Below are elastic constant C11, elastic constant C44 and lattice parameter a of 6 crystals of the Cu3Au type. They come from PET-OMAD-S calculations run in UPET.

\begin{tabular}{lrrr}
\hline
crystal & C11 (GPa) & C44 (GPa) & a (Å) \\
\hline
Ni3Si & 347.24 & 132 & 3.462 \\
LaPd3 & 309.65 & 184 & 4.129 \\
ScPd3 & 200.87 & 83 & 3.946 \\
YPd3 & 192.97 & 70 & 4.056 \\
AuSn3 & 60.64 & 13 & 4.558 \\
LuMg3 & 24.55 & 35 & 4.567 \\
\hline
\end{tabular}

Sorting by the elastic constant C11 roughly sorts the crystals by the elastic constant C44 as well, in the same direction. Ni3Si and LaPd3 go against the tendency. The elastic constant C11 is higher for Ni3Si, at 347.24 GPa against 309.65 GPa. Its elastic constant C44 is still lower, at 132 GPa against 184 GPa. The elastic constant C44 in ScPd3 83 GPa, YPd3 70 GPa, LaPd3 184 GPa is not monotonic. Yet only one element changes, down its group.